In this section we turn to 17 crystals that contain copper, whose net spin moments per atom were calculated with HSE06 using VASP and are set out in the table below. The crystal structures used here had been relaxed beforehand with r2SCAN. Of the quantities in the table, only the mean atomic mass is not a calculated result, being given by the formula of each crystal.

| crystal | structure | net moment per atom (μB) | mean atomic mass (u) |
|---|---|---|---|
| MnCu4HgGe2Te8 | Amm2 | 0.31 | 105 |
| CoCu2GeSe4 | I-42m | 0.37 | 72 |
| FeCu2GeSe4 | I-42m | 0.00 | 71 |
| Rb2CuBr2Cl2 | Cmce | 0.14 | 66 |
| Ta2CuO6 | Cmmm | 0.11 | 58 |
| TiZnCu2Se2S2 | Ama2 | 0.04 | 58 |
| RbCuCl3 | P6_3/mmc | 0.20 | 51 |
| In2CuSnO6 | P-6m2 | 0.11 | 51 |
| VZnCu2S4 | I-4 | 0.12 | 46 |
| CrCuS2 | R3m | 0.75 | 45 |
| CuF | I4/mmm | 0.00 | 41 |
| VCuCl2F | P2/m | 0.00 | 41 |
| ZnCuO2 | P4/nmm | 0.25 | 40 |
| ZnCuO2 | P4/mmm | 0.25 | 40 |
| K3NaCuCl6 | R-3m | 0.09 | 38 |
| MnCuO2 | P-1 | 0.00 | 38 |
| VMnCuF6 | P4_2nm | 0.78 | 31 |

The mean atomic mass and the net spin moment per atom of these crystals do not appear to be related in any clear way. With respect to mean atomic mass, CoCu2GeSe4 and FeCu2GeSe4 are almost alike, at 72 u and 71 u, yet the net spin moment per atom is 0.37 μB for the one and 0.00 μB for the other.